## Calculated Young's modulus, maximum zone-centre phonon frequency without LO shift and longitudinal speed of sound of crystals of space group Cm

The table below lists the Young's modulus, maximum zone-centre phonon frequency without LO shift and longitudinal speed of sound of 13 crystals of space group Cm, all calculated with GFN1-xTB in tblite 0.8.0.

```
crystal     Young's modulus (GPa)  max. phonon at Γ, no LO shift (cm⁻¹)  longitudinal speed of sound (km/s)
Si4GeC5                    322.80                                743.11                               10.24
Si3SnC4                    287.12                                806.08                                8.81
B4SbAsP2                   277.18                                763.70                                8.04
Al2GaAsP2                   90.55                                404.28                                5.90
Al7InAs3P5                  80.93                                411.97                                5.79
Al6As5P                     76.80                                402.03                                5.43
Si5Ge5PbC                  100.83                                735.21                                5.41
Al6GaAs6P                   77.46                                408.41                                5.23
Si5Ge8Sn3                   84.54                                357.69                                5.06
In5AsP4                     61.75                                344.95                                4.46
Ga6SbAs5                    72.33                                234.01                                4.28
Ga5SbAs4                    71.67                                226.17                                4.26
Si2GeSn5                    51.79                                347.82                                4.06
```

Looking at the longitudinal speed of sound, the two ends of the range are Si4GeC5 at 10.24 km/s and Si2GeSn5 at 4.06 km/s. Crystals whose Young's modulus is higher mostly turn out to have a higher longitudinal speed of sound as well. Si5Ge8Sn3 and Al6As5P are a case where the tendency fails, since Si5Ge8Sn3 has the higher Young's modulus (84.54 GPa compared with 76.80 GPa) but a longitudinal speed of sound that is lower (5.06 km/s compared with 5.43 km/s).